# Comparison of energy above the bulk and layer spacing across sheets that contain tellurium

Calculations with CHGNet 0.3.0+D3(BJ) in the chgnet package gave the energy above the bulk and layer spacing of the 11 sheets that contain tellurium shown below.

```
crystal          form  energy above the bulk (J/m²)  layer spacing (Å)
MnBi2Te4     2 layers                          0.34              13.95
MnBi2Te2Se2  2 layers                          0.35              13.66
Sb2Te3       3 layers                          0.38              10.32
BiSbTe3      3 layers                          0.38              10.17
Sb2Te2Se     2 layers                          0.39              10.11
Sb4Te3Se3    2 layers                          0.39               9.94
Ga2TeSe      3 layers                          0.42               8.16
As2Te3       2 layers                          0.60               7.29
WTeSe        2 layers                          0.63               6.70
MoTeSe       2 layers                          0.65               6.58
W2TeS3       2 layers                          0.55               6.46
```

- Of all entries, MoTeSe has the highest energy above the bulk, at 0.65 J/m². MnBi2Te4 has the lowest, at 0.34 J/m².
- A higher energy above the bulk generally goes with a smaller layer spacing.
- An exception is WTeSe. With a higher energy above the bulk than W2TeS3 (0.63 J/m² and 0.55 J/m²), it has the larger layer spacing (6.70 Å and 6.46 Å).
- For the 3 entries that contain bismuth, the mean energy above the bulk comes to 0.36 J/m². For the rest it is 0.50 J/m².